Calculated substitution energy, distance to the site's neighbours and change in volume per atom are tabulated for 11 point defects in crystals that contain nitrogen. Calculations were done with PET-MAD-S 1.6 in UPET 0.3.1.

| crystal | crystal structure | defect | substitution energy (eV) | mean distance to neighbours (Å) | change in volume (%) |
|---|---|---|---|---|---|
| Ga2InN3 | R3 | Al-doped, cell of 24 atoms | -3.334 | 1.90 | -3.462 |
| ZrVN2 | P-3m1 | Ta-doped, −4.5% biaxial strain in the (0001) plane, cell of 36 atoms | 0.082 | 2.24 | -0.225 |
| ZrHfTiN3 | P3m1 | P-doped, cell of 24 atoms | 2.917 | 2.39 | 4.724 |
| Y2ScInN4 | I-4m2 | Mg-doped, cell of 32 atoms | -1.370 | 2.36 | -0.738 |
| TiN | rock salt | H-doped, cell of 32 atoms | 2.607 | 2.15 | -0.376 |
| Hf4TiC2N3 | R3m | Bi-doped, cell of 30 atoms | 7.692 | 2.44 | 2.419 |
| ScAl2InN4 | R3m | Hg-doped, cell of 32 atoms | 3.546 | 2.36 | 0.705 |
| TaNb2N3 | P-6m2 | V-doped, +1.5% biaxial strain in the (0001) plane, cell of 24 atoms | 0.340 | 2.22 | -0.696 |
| Sc2InN3 | P-3m1 | Sn-doped, cell of 48 atoms | 0.203 | 2.24 | -0.093 |
| Zr5HfN6 | P-1 | Sc-doped, cell of 24 atoms | -0.824 | 2.29 | -0.618 |
| YSc2InN4 | I-4m2 | Zr-doped, cell of 32 atoms | -0.037 | 2.27 | 0.604 |

The change in volume per atom ranges from -3.462 % for Al-doped Ga2InN3 to 4.724 % for P-doped ZrHfTiN3. A tendency is seen: as the substitution energy rises, the change in volume per atom mostly rises with it. Compare H-doped TiN (substitution energy 2.607 eV, change in volume per atom -0.376 %) with Zr-doped YSc2InN4 (substitution energy -0.037 eV, change in volume per atom 0.604 %). H-doped TiN has the higher substitution energy, yet the smaller change in volume per atom. A further exception is found for V-doped TaNb2N3 and Ta-doped ZrVN2: V-doped TaNb2N3 has the higher substitution energy (0.340 eV against 0.082 eV), yet its change in volume per atom is smaller than that of Ta-doped ZrVN2 (-0.696 % against -0.225 %).